This table covers 10 films with (001) faces. It shows the ionisation energy and minimum direct gap of each. The values were computed with PBE, using CP2K. The geometry of each crystal was first relaxed with r2SCAN.

| crystal | crystal structure | film | ionisation energy (eV) | minimum direct gap (eV) |
|---|---|---|---|---|
| NaBF4(001) | Cmcm | 6.9 Å | 9.23 | 8.13 |
| HfO2(001) | Pnma | 9.8 Å | 7.73 | 3.94 |
| MgTiO3(001) | C2/m | 6.4 Å | 6.89 | 3.08 |
| GeO2(001) | P4_12_12 | 7.2 Å | 8.03 | 2.27 |
| CsI3(001) | Pnma | 5.2 Å | 5.75 | 2.06 |
| GeSnO4(001) | I4_1/a | 10.7 Å | 7.73 | 1.40 |
| Sc2AlN3(001) | C2/m | 17.7 Å | 3.51 | 0.89 |
| Ag2CO3(001) | P2_1/m | 14.8 Å | 6.31 | 0.86 |
| SnO2(001) | Pbcn | 7.9 Å | 7.07 | 0.60 |
| YN(001) | rock salt | 7.4 Å | 3.13 | 0.32 |

The ionisation energy mostly grows with the minimum direct gap. A few crystals may break this pattern. CsI3(001) and SnO2(001) go against this tendency. CsI3(001) has the larger minimum direct gap, 2.06 eV against 0.60 eV. Yet its ionisation energy is lower, 5.75 eV against 7.07 eV. MgTiO3(001) and GeSnO4(001) are also an exception. MgTiO3(001) has the larger minimum direct gap, with 3.08 eV against 1.40 eV. Yet its ionisation energy is lower, with 6.89 eV against 7.73 eV. NaBF4(001) has the largest minimum direct gap in the table, at 8.13 eV. YN(001) has the smallest, at 0.32 eV.